Point defects in crystals that contain nitrogen: density of states near the Fermi level and maximum shift of a host atom

Below are 15 point defects in crystals that contain nitrogen. For each one the table gives the density of states near the Fermi level and maximum shift of a host atom, as calculated with PBEsol in VASP 6.6.1.

| crystal | crystal structure | defect | DOS within 0.4 eV of the Fermi level (states/eV per atom) | max. shift of a host atom (Å) |
|---|---|---|---|---|
| WN | wurtzite | C interstitial, cell of 37 atoms | 0.5 | 1.459 |
| Zr4N3 | R3m | N vacancy (site 3 of 3), cell of 27 atoms | 0.5 | 0.081 |
| TaNbN | P3m1 | Nb-on-Ta antisite, cell of 27 atoms | 0.4 | 0.022 |
| TaNbCN | P3m1 | N interstitial, cell of 37 atoms | 0.4 | 0.694 |
| ZrTiN2 | P4/mmm | Zr-on-Ti antisite, cell of 32 atoms | 0.4 | 0.053 |
| ZrNbN2 | P-6m2 | N interstitial, cell of 37 atoms | 0.3 | 0.650 |
| ZrHf3N4 | P4/mmm | Zr-on-Hf antisite (site 2 of 2), cell of 32 atoms | 0.3 | 0.035 |
| Zr3HfN4 | Pm-3m | Hf-on-Zr antisite, cell of 32 atoms | 0.3 | 0.038 |
| Zr3HfNbN5 | Cm | Zr vacancy (site 3 of 3), cell of 29 atoms | 0.3 | 0.132 |
| Zr2Hf2CN3 | R-3m | N-on-C antisite, cell of 32 atoms | 0.3 | 0.023 |
| ZrHfCN | R3m | He interstitial, cell of 29 atoms | 0.2 | 0.086 |
| Hf2CN | R-3m | Hf vacancy (next to 6 C), cell of 31 atoms | 0.2 | 0.087 |
| ZrHf3C2N2 | Pmm2 | Hf vacancy (site 2 of 3), cell of 31 atoms | 0.2 | 0.121 |
| Al2Ga2SbN3 | Pm | Sb-on-Ga antisite (next to 1 N), cell of 32 atoms | 0.1 | 0.247 |
| Al2Ga2PN3 | P3m1 | N-on-P antisite, cell of 32 atoms | 0.1 | 0.218 |

No clear pattern connects maximum shift of a host atom with density of states near the Fermi level across the table. On average, the maximum shift of a host atom is 0.075 Å for the 7 crystals that contain hafnium, and 0.428 Å for the others. The largest maximum shift of a host atom in the table belongs to the C interstitial in WN (1.459 Å). The smallest maximum shift of a host atom belongs to the Nb-on-Ta antisite in TaNbN (0.022 Å).